### Calculated energy above the bulk, mean nearest-neighbour distance and layer spacing of sheets that contain tantalum

Listed below are 9 sheets that contain tantalum together with their energy above the bulk, mean nearest-neighbour distance and layer spacing, as calculated with rev-vdW-DF2 in VASP 6.6.1.

<table>
<tr><th>crystal</th><th>form</th><th>energy above the bulk (J/m²)</th><th>mean nearest-neighbour distance (Å)</th><th>layer spacing (Å)</th></tr>
<tr><td>Ta2Te</td><td>2 layers</td><td>0.51</td><td>2.883</td><td>10.915</td></tr>
<tr><td>TaWMo2S8</td><td>2 layers</td><td>0.42</td><td>2.414</td><td>6.040</td></tr>
<tr><td>TaS2</td><td>3 layers</td><td>0.38</td><td>2.476</td><td>6.145</td></tr>
<tr><td>Ta2PdS6</td><td>2 layers</td><td>0.38</td><td>2.411</td><td>5.862</td></tr>
<tr><td>TaSeS</td><td>4 layers</td><td>0.39</td><td>2.519</td><td>6.270</td></tr>
<tr><td>ZrTaSe2S2</td><td>2 layers</td><td>0.40</td><td>2.537</td><td>6.027</td></tr>
<tr><td>TaCrSe4</td><td>2 layers</td><td>0.36</td><td>2.519</td><td>6.246</td></tr>
<tr><td>HfTaTe2S2</td><td>3 layers</td><td>0.42</td><td>2.601</td><td>6.504</td></tr>
<tr><td>TaTe2</td><td>2 layers</td><td>0.44</td><td>2.749</td><td>6.745</td></tr>
</table>

The energy above the bulk is highest for Ta2Te (0.51 J/m²) and lowest for TaCrSe4 (0.36 J/m²). As a rule, crystals with a higher energy above the bulk also tend to have a larger mean nearest-neighbour distance, though the tendency is not strict. The tendency breaks down for TaWMo2S8 and TaSeS: TaWMo2S8 has the higher energy above the bulk of the two (0.42 J/m² against 0.39 J/m²), yet its mean nearest-neighbour distance (2.414 Å) is smaller than that of TaSeS (2.519 Å). Averaged over the 3 crystals that contain tellurium, the energy above the bulk is 0.46 J/m², compared with 0.39 J/m² for the remaining ones.